Calculations with PBEsol, run in GPAW, supply the minimum direct gap, surface energy and ionisation energy of the 10 films with (11-20) faces in the table.

| crystal | crystal structure | film | minimum direct gap (eV) | surface energy (J/m²) | ionisation energy (eV) |
|---|---|---|---|---|---|
| ZnCdSeS(11-20) | R3m | 6.0 Å | 1.82 | 0.4 | 5.786 |
| AgBiS2(11-20) | R-3m | 8.3 Å | 1.69 | 0.2 | 5.211 |
| HgTe(11-20) | wurtzite | 4.6 Å | 1.68 | 0.1 | 5.194 |
| InCuO2(11-20) | P3m1 | 3.4 Å | 0.99 | 0.6 | 5.111 |
| CdPbSe2(11-20) | R-3m | 4.2 Å | 1.94 | 0.2 | 5.087 |
| CdPbTeSe(11-20) | P3m1 | 6.9 Å | 1.74 | 0.2 | 5.006 |
| Tl3AsSe3(11-20) | R3m | 9.7 Å | 1.03 | 0.3 | 4.659 |
| Cu2AsBr(11-20) | P3m1 | 7.1 Å | 0.53 | 0.0 | 4.489 |
| KSr2AsI2(11-20) | P-6m2 | 6.7 Å | 0.30 | 0.4 | 2.651 |
| SrCaO2(11-20) | P-6m2 | 5.1 Å | 0.91 | 1.2 | 2.473 |

The surface energy ranges from 0.0 J/m² for Cu2AsBr(11-20) to 1.2 J/m² for SrCaO2(11-20). The surface energy varies from crystal to crystal without any evident link to the minimum direct gap.